### Table of Young's modulus, lattice parameter c and effective hole mass for crystals of space group P1

For 7 crystals of space group P1, the Young's modulus, lattice parameter c and effective hole mass were calculated with r2SCAN, using VASP, and are given in the following table.

```
crystal	Young's modulus (GPa)	c (Å)	hole mass (mₑ)
Be2SiSnSb2As2	109.4	6.979	0.171
Be2SiGeAsP3	167.7	6.366	0.274
Cd2GeSnAsP3	85.5	7.022	0.146
Be2SiSnSbAs3	118.1	6.852	0.176
Be2SiSnSb3As	100.9	7.142	0.160
Be2SiGeAs3P	152.6	6.504	0.229
Be2SiGeAs2P2	160.3	6.430	0.275
```

The highest Young's modulus in the table belongs to Be2SiGeAsP3, with 167.7 GPa, and the lowest to Cd2GeSnAsP3, with 85.5 GPa. The effective hole mass and the Young's modulus tend to rise together across the table. The tendency does not hold for Be2SiGeAs2P2 and Be2SiGeAsP3. With an effective hole mass of 0.275 mₑ, Be2SiGeAs2P2 exceeds Be2SiGeAsP3 (0.274 mₑ), but the Young's modulus of Be2SiGeAs2P2, 160.3 GPa, is lower than that of Be2SiGeAsP3, 167.7 GPa. The 4 crystals that contain tin have a mean Young's modulus of 103.5 GPa. For the remaining crystals the mean is 160.2 GPa. The calculations do not show which of these crystals can actually be prepared. Some have been described only theoretically.